**Table of density, minimum optical phonon frequency and formation energy for crystals of space group Imm2 that contain carbon**

Each of the 13 crystals of space group Imm2 that contain carbon in the table was calculated with PET-MAD-S 1.6 in UPET, and the rows give the resulting density, minimum optical phonon frequency and formation energy.

```
crystal	density (g/cm³)	min. optical phonon at Γ (cm⁻¹)	formation energy (eV/atom)
Li3GeC2	2.1	-110.4	0.2655
Hf2Mo3SiCN3	9.4	-77.3	-0.6284
Hf2Nb3SiCN3	9.5	-41.1	-0.9998
GeSn3C2	5.8	46.0	0.6801
Li3SiC2	1.3	61.1	0.2621
Hf2GeSnC2	8.3	62.7	-0.0205
GeSnPb2C2	8.0	67.3	0.9578
TaNbVC3	9.5	96.7	-0.6559
TiNb2CN2	7.1	124.8	-1.2614
GePbC14	5.8	131.1	1.2026
TaSi4C5	5.3	139.3	-0.1676
Ti2VCN2	5.5	176.7	-1.4748
Si4GeC5	3.8	189.6	-0.2019
```

The minimum optical phonon frequency spans from -110.4 cm⁻¹ for Li3GeC2 to 189.6 cm⁻¹ for Si4GeC5. Between the minimum optical phonon frequency and the density, no consistent trend can be seen here. Splitting the table into the 3 crystals that contain hafnium and the rest gives mean minimum optical phonon frequency values of -18.6 cm⁻¹ and 92.2 cm⁻¹. The phonon frequencies are listed in the table below, and any negative entry is to be read as an imaginary frequency. Where such an entry appears, the structure is not stable in the form given.